# Computed degree of spin polarisation near the Fermi level, net spin moment per atom and density of states near the Fermi level for crystals that contain nickel

Calculations with LDA in the unnamed code provided the degree of spin polarisation near the Fermi level, net spin moment per atom and density of states near the Fermi level of 6 crystals that contain nickel, which are listed in the table below. The crystal structures used in these calculations had previously been relaxed with PBEsol. The mean atomic mass in the table is not a calculated result but follows directly from the chemical formula.

```
crystal,structure,degree of spin polarisation (%),mean atomic mass (u),net moment per atom (μB),DOS within 0.2 eV of the Fermi level (states/eV per atom)
FeCoNiPt,Pmmm,33.6,92.1,1.36,0.79
MnFeNi5Pt,Immm,26.0,74.9,1.16,0.86
MnCoNi6,R-3m,27.4,58.3,0.94,1.46
Fe2Co3Ni3,P4mm,46.6,58.1,1.44,0.87
MnFe2Ni5,C222,20.9,57.5,1.37,1.10
Fe3CoNi3,Imm2,42.9,57.5,1.52,1.17
```

For most pairs of crystals, the one with the larger net spin moment per atom has the lower mean atomic mass. One counterexample is FeCoNiPt, whose net spin moment per atom of 1.36 μB is larger than that of MnCoNi6 (0.94 μB). Its mean atomic mass of 92.1 u is nevertheless higher than the 58.3 u found for MnCoNi6.